## Computed values for crystals of four elements: volume per atom and density

Using Quantum ESPRESSO 7.5 with PBEsol, the volume per atom and density were calculated for 16 crystals of four elements, and the results are gathered in the table.

```
crystal             volume per atom (Å³)  density (g/cm³)
HfTi2Nb2N5 (R3m)                    10.2            8.618
TaVWC2 (R3m)                        11.2           12.985
La2AlFeO6 (C2/m)                    11.4            6.633
ScCd2AsO6 (P4/mmm)                  11.6            6.288
SrRu2PbO6 (I-42m)                   12.0            8.215
Sr2NbFeO6 (P4/mmm)                  12.2            5.708
Sc2InBiN4 (P4/mmm)                  13.0            7.516
InAg5AsO6 (P312)                    13.2            7.977
AlGa5SbN5 (P3m1)                    13.6            5.769
Cs2ZnS2O6 (R-3m)                    16.5            4.498
AlCo4CuSe8 (F-43m)                  17.7            6.420
AlGa2BP4 (P-42m)                    17.8            3.521
GaCuSiSe4 (I-4)                     22.5            5.028
BeCdSn2As4 (I-42m)                  24.6            5.547
CdHg4Te4Se (R3m)                    33.5            7.456
RbCuAgBr4 (I-4m2)                   34.0            4.021
```

Of all entries, RbCuAgBr4 shows the largest volume per atom, 34.0 Å³, and HfTi2Nb2N5 the smallest, 10.2 Å³. Looking down the table, the crystals with a higher density mostly show a smaller volume per atom.

Still, there are departures from the trend, such as CdHg4Te4Se and Sr2NbFeO6. Here CdHg4Te4Se has the higher density, at 7.456 g/cm³ against 5.708 g/cm³, while its volume per atom is larger, at 33.5 Å³ against 12.2 Å³. The larger volume per atom of CdHg4Te4Se would on its own make it less dense than Sr2NbFeO6. What tips the balance is atomic mass: the atoms of CdHg4Te4Se weigh 150 u on average, against 42 u for Sr2NbFeO6. With density given by mean atomic mass over volume per atom, that difference accounts for the result. The mean volume per atom is 24.7 Å³ among the 3 crystals that contain copper and 15.4 Å³ among the rest. Sc2InBiN4 and CdHg4Te4Se have nearly the same density (7.516 g/cm³ and 7.456 g/cm³), yet their volume per atom values differ clearly, at 13.0 Å³ and 33.5 Å³.